The values in the table are computed ones: the minimum direct gaps of 12 crystals of space group C2/m that contain nitrogen, from GLLB-SC runs in GPAW. The crystal structures were relaxed beforehand with PBEsol, a different method from the one used for these values. The mean atomic mass in the table is not a result of the calculations but follows directly from the formula.

| crystal | mean atomic mass (u) | minimum direct gap (eV) |
|---|---|---|
| TaNO | 70 | 4.25 |
| TaInN2O | 68 | 2.04 |
| ScInN2 | 47 | 2.99 |
| Sc2InN3 | 41 | 3.50 |
| Sc3InN4 | 38 | 2.84 |
| TiMoN2O2 | 34 | 3.00 |
| Si3Ge2SnN8 | 33 | 2.86 |
| YAl3N4 | 28 | 3.63 |
| GaAl3N4 | 26 | 4.40 |
| ScAl3N4 | 23 | 4.45 |
| Al3BN4 | 18 | 4.95 |
| NaN3 | 16 | 6.74 |

In the minimum direct gap column the two ends are NaN3 and TaInN2O: NaN3 has the largest minimum direct gap with 6.74 eV, and TaInN2O the smallest minimum direct gap with 2.04 eV. There is a tendency in the table: a larger minimum direct gap mostly comes with a lower mean atomic mass. An example that breaks the trend is TaNO, which has a larger minimum direct gap than Si3Ge2SnN8 (4.25 eV and 2.86 eV) but a mean atomic mass that is higher (70 u and 33 u). Averaged over the 4 crystals that contain indium, the minimum direct gap is 2.84 eV. For the remaining crystals the average is 4.29 eV. These results do not establish that all of the crystals can be made. Some of them have so far existed only on paper.